**Computed band gap and lattice parameter a of selected crystals of space group R32 that contain sulfur**

For 9 crystals of space group R32 that contain sulfur, the band gap and lattice parameter a were computed with LDA, using CP2K. The results are given in the table.

| crystal | band gap (eV) | a (Å) |
|---|---|---|
| Zr3Te2S | 0.000 | 6.29 |
| Al3S2 | 0.000 | 7.39 |
| Ni3S2 | 0.000 | 5.58 |
| Mg3S2 | 0.000 | 6.08 |
| GaInS3 | 0.297 | 6.33 |
| AlInS3 | 1.440 | 6.28 |
| Zr2CdHgS6 | 0.683 | 6.57 |
| AlGaS3 | 1.274 | 6.04 |
| V3S2 | 0.000 | 5.08 |

Looking at the lattice parameter a column, the largest value is 7.39 Å for Al3S2 and the smallest is 5.08 Å for V3S2. For this set of crystals, the lattice parameter a does not follow the band gap in any obvious way. Of the crystals in the table, 3 contain aluminium. Their mean lattice parameter a is 6.57 Å, while the others average 5.99 Å.

Keep in mind that LDA usually gives band gaps smaller than the measured values.